**Minimum direct gap, formation energy and mean nearest-neighbour distance calculated for crystals of three elements**

For 8 crystals of three elements, the minimum direct gap, formation energy and mean nearest-neighbour distance were obtained from rVV10 calculations carried out in VASP, and the results are compiled below.

| crystal | minimum direct gap (eV) | formation energy (eV/atom) | mean nearest-neighbour distance (Å) |
|---|---|---|---|
| MgH6C2 (P2_1/c) | 3.4 | −0.158 | 1.22 |
| ZnSnO2 (P4/nmm) | 1.5 | −1.329 | 2.10 |
| CdSnO2 (Cmc2_1) | 1.2 | −1.263 | 2.17 |
| PTeS2 (P1) | 0.8 | −0.099 | 2.24 |
| ZrGeN2 (R-3m) | 1.2 | −0.676 | 2.32 |
| ZrSeS (Cm) | 0.7 | −1.500 | 2.63 |
| Ge7SnSe8 (Cm) | 0.9 | −0.287 | 2.63 |
| Sc2SnTe4 (R-3m) | 0.8 | −0.871 | 2.99 |

Among the crystals listed, Sc2SnTe4 exhibits the largest mean nearest-neighbour distance, at 2.99 Å, while MgH6C2 exhibits the smallest, at 1.22 Å. A broad inverse correlation between minimum direct gap and mean nearest-neighbour distance is observed, with a larger minimum direct gap mostly going together with a smaller mean nearest-neighbour distance. One counterexample is found in Ge7SnSe8, whose minimum direct gap is larger than that of PTeS2 (0.9 eV against 0.8 eV) while its mean nearest-neighbour distance is larger (2.63 Å against 2.24 Å).